For 11 point defects in crystals that contain silicon, the maximum atomic spin moment and maximum gap near the Fermi level given below were calculated at the LDA level using CP2K 2026.2. The geometries were not optimised in these runs but taken from relaxations performed with PBEsol.

| crystal | crystal structure | defect | max. spin moment of an atom (μB) | max. gap near the Fermi level (eV) |
|---|---|---|---|---|
| Ge2SiN4 | Pm | N vacancy (site 2 of 8), cell of 41 atoms | 0.49 | 0.96 |
| Mg2SiSnN4 | I-4 | Mg vacancy (site 2 of 2), cell of 31 atoms | 0.52 | 1.16 |
| ScInSi2O7 | C2 | In interstitial, cell of 34 atoms | 0.26 | 1.40 |
| SnSiO4 | C222_1 | 12.5% Cl | 0.59 | 1.57 |
| ZnSiO3 | Imm2 | N-doped, cell of 30 atoms | 0.74 | 1.72 |
| In2SiGeO7 | Cm | Al-doped, cell of 44 atoms | 0.41 | 2.05 |
| Si2N2O | Cmc2_1 | H interstitial, cell of 41 atoms | 0.74 | 2.76 |
| Si3N4 | P6_3/m | 12.5% C | 0.70 | 2.81 |
| Si2GeO6 | C2 | 25% Al | 0.28 | 4.24 |
| Y2Si2O7 | C2/m | 16.7% Al | 0.40 | 4.63 |
| SiO2 | P3_221 | 5.56% N | 0.86 | 5.29 |

No clear relation between maximum gap near the Fermi level and maximum atomic spin moment is evident in this table. For the 3 crystals that contain germanium, the maximum atomic spin moment averages 0.39 μB. The remaining crystals average 0.60 μB.